# The Poisson's ratio and band gap of crystals that contain lead

Here we collect the Poisson's ratio and band gap of 13 crystals that contain lead. Every value was calculated with PBEsol, using the unnamed plane-wave code.

\begin{tabular}{lrrr}
\hline
crystal & structure & Poisson's ratio & band gap (eV) \\
\hline
CdPbO3 & R-3 & 0.3618 & 0.0 \\
ZrPb2 & Cmcm & 0.3096 & 0.0 \\
HfTiPb2N4 & Cm & 0.3093 & 2.0 \\
TiSnPb2O6 & P4mm & 0.3084 & 2.2 \\
Cd3PbS4 & Pm-3m & 0.3065 & 0.0 \\
CoSnPb & Ima2 & 0.2990 & 0.0 \\
Si5Sn2Pb & Cmm2 & 0.2754 & 0.0 \\
Sn3PbSeS3 & Immm & 0.2741 & 0.0 \\
SnPb3Se4 & Cmmm & 0.2657 & 0.0 \\
Ge11Pb & P3m1 & 0.2584 & 0.0 \\
MgPbSeS & P4/mmm & 0.2583 & 0.0 \\
GeSnPb2Se4 & P4/mmm & 0.2520 & 0.0 \\
SnPb6Te7 & R-3m & 0.2442 & 0.5 \\
\hline
\end{tabular}

For these crystals, the band gap and the Poisson's ratio appear to vary independently of each other. The mean Poisson's ratio is 0.2625 among the 4 crystals that contain selenium, compared with 0.2970 among the rest. The Poisson's ratio ranges from 0.2442 for SnPb6Te7 up to 0.3618 for CdPbO3.